The table lists density and band gap for 11 crystals of space group F-43m that contain chlorine, calculated with PBE in VASP.

| crystal | density (g/cm³) | band gap (eV) |
|---|---|---|
| CsKAgAuCl6 | 4.15 | 0.000 |
| CsKTaCl6 | 3.36 | 0.000 |
| CsRbInAgCl6 | 3.64 | 1.001 |
| CsKAgSbCl6 | 3.27 | 1.344 |
| CsRbPtCl6 | 3.69 | 1.969 |
| CsRbTiCl6 | 2.82 | 2.221 |
| CsRbSnCl6 | 3.08 | 2.607 |
| CsKScAgCl6 | 3.08 | 3.270 |
| CsKLaAgCl6 | 3.13 | 3.465 |
| CsRbZrCl6 | 2.91 | 3.673 |
| CsKLiLaCl6 | 2.84 | 4.592 |

Broadly, a crystal with a higher density has a smaller band gap. One case against the tendency is CsKLaAgCl6 versus CsRbTiCl6: density 3.13 g/cm³ against 2.82 g/cm³, but band gap 3.465 eV against 2.221 eV, so the band gap of CsKLaAgCl6 is larger. The density of CsRbTiCl6 (2.82 g/cm³) is close to that of CsKLiLaCl6 (2.84 g/cm³), while the band gaps differ clearly (2.221 eV and 4.592 eV). With PBE, calculated band gaps are usually smaller than measured. Measured volumes are usually slightly smaller than those from PBE, so its densities are usually slightly too low. Calculations of this kind do not show whether all of these crystals can be made, and some exist only on paper.